Each row gives band gap, electron affinity and ionisation energy for one of 14 films that contain nitrogen. The numbers were calculated with LDA, using Quantum ESPRESSO.

| crystal | crystal structure | film | band gap (eV) | electron affinity (eV) | ionisation energy (eV) |
|---|---|---|---|---|---|
| YScAl2N4(110) | – | 8 Å, Y at the surface | 0.218 | 1.944 | 2.16 |
| Sc3Ga2N5(100) | C2/m | 3.5 Å | 0.262 | 4.925 | 5.19 |
| Li2TaNbN4(010) | C2/m | 7.6 Å | 0.508 | 4.120 | 4.63 |
| Sc3AlInN5(110) | I4mm | 8.8 Å | 0.928 | 3.193 | 4.12 |
| Al4As3N(10-10) | – | 14 Å, N at the surface | 0.931 | 4.000 | 4.93 |
| Si15As2N18(0001) | – | 7 Å, As at the surface | 1.196 | 4.331 | 5.53 |
| Si15P2N18(0001) | – | 7 Å, P at the surface | 1.423 | 4.627 | 6.05 |
| ZnSiN2(11-20) | R3m | 6.1 Å | 1.483 | 4.413 | 5.90 |
| ScInN2(100) | C2/m | 13.6 Å | 1.591 | 2.846 | 4.44 |
| Al2Ga3N5(110) | – | 8 Å, Al at the surface | 1.646 | 3.932 | 5.58 |
| GaN(110) | zinc blende | 11.0 Å | 1.669 | 4.375 | 6.04 |
| Si3N4(0001) | P6_3/m | 7.2 Å | 1.862 | 4.126 | 5.99 |
| LiSi2N3(110) | Cmc2_1 | 4.6 Å | 3.308 | 2.250 | 5.56 |
| NaCNO(11-20) | R3m | 3.5 Å | 4.940 | 1.915 | 6.85 |

NaCNO(11-20) has the largest band gap here (4.940 eV). YScAl2N4(110) has the smallest (0.218 eV). Crystals with a higher ionisation energy mostly have a larger band gap as well.

An example against the trend: Si15P2N18(0001) has an ionisation energy of 6.05 eV, LiSi2N3(110) one of 5.56 eV. The band gap of Si15P2N18(0001) is 1.423 eV, which is smaller than 3.308 eV for LiSi2N3(110). Sc3Ga2N5(100) and ScInN2(100) are another exception. Sc3Ga2N5(100) has the higher ionisation energy, with 5.19 eV against 4.44 eV. Yet its band gap is smaller, with 0.262 eV against 1.591 eV. Si15As2N18(0001) has an ionisation energy of 5.53 eV and LiSi2N3(110) one of 5.56 eV. Their band gap values, 1.196 eV and 3.308 eV, lie well apart. Averaged over the 4 crystals that contain scandium, the band gap is 0.750 eV. For the rest it is 1.897 eV.